Crystals that contain titanium: volume per atom and minimum direct gap

Unnamed-code calculations at the r2SCAN level gave the volume per atom and minimum direct gap of 10 crystals that contain titanium shown in the table.

```
crystal	structure	volume per atom (Å³)	minimum direct gap (eV)
Zr2TiO6	P-3m1	10.400	2.437
TiSi4GeN8	Pm	11.262	2.560
KTi2BiO6	I-42m	11.749	2.499
Sr2CaTi3O9	P4/mmm	11.762	2.683
KLaTi2O6	I-42m	11.868	2.333
BaCaTi2O6	I-42m	12.048	2.381
SrSc2TiO6	P4/mmm	12.509	0.406
Sr2HfTiO6	Amm2	13.126	3.439
Ba3HfTi2O9	P4mm	13.402	2.350
TiSiO4	P-6m2	20.428	4.419
```

A clear trend of the minimum direct gap with the volume per atom is not found for these crystals. The largest minimum direct gap in the table is that of TiSiO4, 4.419 eV, and the smallest is that of SrSc2TiO6, 0.406 eV.